This table contains 10 crystals that contain germanium together with their refractive index at 193 nm and band gap, each calculated with r2SCAN+rVV10 as implemented in VASP 6.6.1.

| crystal | refractive index at 193 nm | band gap (eV) |
|---|---|---|
| ZnGeSe (P3m1) | 1.0 | 0.000 |
| In2Ge2O5 (P-3m1) | 1.4 | 0.459 |
| PdGeO3 (C2/m) | 1.5 | 0.837 |
| PdGeTe3 (C2/m) | 1.6 | 0.254 |
| GeSn3O6 (R3) | 1.8 | 2.857 |
| Sc2Ge2O5 (P-3m1) | 1.9 | 1.093 |
| Ge2O3 (R-3) | 1.9 | 3.139 |
| Mg2ZnGe3O6 (Pm) | 2.2 | 1.372 |
| PdGeS3 (C2/m) | 2.2 | 1.315 |
| GeH4 (P2_12_12_1) | 2.4 | 6.345 |

A higher refractive index at 193 nm is mostly accompanied by a larger band gap in this table. Although the refractive index at 193 nm of Mg2ZnGe3O6 (2.2) is higher than that of Ge2O3 (1.9), the band gap of Mg2ZnGe3O6 (1.372 eV) is smaller than that of Ge2O3 (3.139 eV). A further exception is PdGeS3: its refractive index at 193 nm of 2.2 is higher than that of GeSn3O6 (1.8), yet its band gap of 1.315 eV is smaller than that of GeSn3O6 (2.857 eV). The highest refractive index at 193 nm in the table is found for GeH4, with 2.4. The lowest refractive index at 193 nm is that of ZnGeSe, with 1.0.